Maximum atomic spin moment, formation energy, mean nearest-neighbour distance and density for a set of crystals that contain nickel

We calculated the maximum atomic spin moment, formation energy, mean nearest-neighbour distance and density of 19 crystals that contain nickel with PBE. The calculations used Quantum ESPRESSO. The table gives the results.

```
crystal	max. spin moment of an atom (μB)	formation energy (eV/atom)	mean nearest-neighbour distance (Å)	density (g/cm³)
Sc2FeNiO6 (R3)	3.0	-2.2234	1.9770	4.65
NaLiNi2O4 (C2/m)	0.7	-1.1738	1.9837	4.59
NiO (R-3m)	1.3	-0.5960	2.0961	6.73
CoNiRu2Si4 (Pm)	0.3	-0.5323	2.3584	6.97
MnAlNi (P6_3/mmc)	3.0	-0.3392	2.4476	6.14
FeNi2Rh (Pmm2)	3.0	-0.0733	2.5308	9.46
Mn2Ni3Au3 (P-4m2)	3.9	-0.0684	2.6706	12.77
Mn2CoNi (Pmmm)	2.5	-0.0264	2.4899	8.43
Fe2Co6Ni6PdPt (I4mm)	2.8	-0.0235	2.5114	9.96
Fe7Ni (Im-3m)	2.7	-0.0034	2.4743	8.00
MnNi2 (I4/mmm)	3.3	0.0007	2.5105	8.11
Fe3Ni2 (C2/m)	2.6	0.0017	2.4367	8.25
CrFeNi2 (Pmmm)	2.5	0.0089	2.4795	8.24
Ni7Cu (Fm-3m)	0.7	0.0167	2.4943	8.97
FeNi2Rh (P3m1)	2.8	0.0431	2.5250	9.40
Ni5Pd3 (I4/mmm)	0.9	0.0435	2.6068	10.00
Co3Ni2Pd (P-3m1)	1.8	0.0554	2.4859	9.41
CoNi2Pd (R3m)	1.9	0.0747	2.5034	9.62
Co3Ni3Cu2 (R-3m)	1.9	0.1612	2.4318	8.87
```

The density is highest for Mn2Ni3Au3, at 12.77 g/cm³, and lowest for NaLiNi2O4, at 4.59 g/cm³. The density largely follows the mean nearest-neighbour distance. Crystals with a larger mean nearest-neighbour distance mostly show a higher density. MnNi2 and Co3Ni2Pd go against this trend. The mean nearest-neighbour distance of MnNi2 is larger (2.5105 Å against 2.4859 Å). Yet its density is lower: 8.11 g/cm³ against 9.41 g/cm³. Another exception involves Fe7Ni and Co3Ni3Cu2. Fe7Ni has the larger mean nearest-neighbour distance, with 2.4743 Å compared with 2.4318 Å for Co3Ni3Cu2. Even so, its density of 8.00 g/cm³ is lower than the 8.87 g/cm³ of Co3Ni3Cu2. The mean density is 5.32 g/cm³ among the 3 crystals that contain oxygen and 8.91 g/cm³ among the remaining ones. Volumes from PBE tend to be slightly too large, so densities come out slightly too low.